**Calculated band gap, electron affinity and ionisation energy for single layers**

The band gap, electron affinity and ionisation energy given here for 9 single layers are results of PBE+D3(BJ) calculations carried out with VASP. The crystal structures were relaxed with r2SCAN before these calculations.

| crystal | band gap (eV) | electron affinity (eV) | ionisation energy (eV) |
|---|---|---|---|
| BiSbTe2Se | 0.69 | 4.49 | 5.17 |
| Bi2Sb2Te4SeS | 0.72 | 4.46 | 5.18 |
| BiSbTe2S | 0.81 | 4.42 | 5.23 |
| In2Sb4Te3Se6 | 0.29 | 5.09 | 5.38 |
| Bi2Sb4Te3Se6 | 0.72 | 4.76 | 5.48 |
| Ga2InSe2S | 1.80 | 4.02 | 5.82 |
| Mg2ZnCl6 | 4.87 | 3.03 | 7.90 |
| CaMg4ZnCl12 | 4.90 | 3.15 | 8.05 |
| CaMg2Cl6 | 5.58 | 2.64 | 8.21 |

The largest band gap in the table is found for CaMg2Cl6 (5.58 eV), the smallest for In2Sb4Te3Se6 (0.29 eV). Where the band gap is larger, the electron affinity is usually smaller. Bi2Sb4Te3Se6 does not follow this tendency. Compared with BiSbTe2Se, it has the larger band gap (0.72 eV against 0.69 eV), but the larger electron affinity (4.76 eV against 4.49 eV). Crystals that contain chlorine, 3 in number, have a mean band gap of 5.12 eV. For the others the mean is 0.84 eV.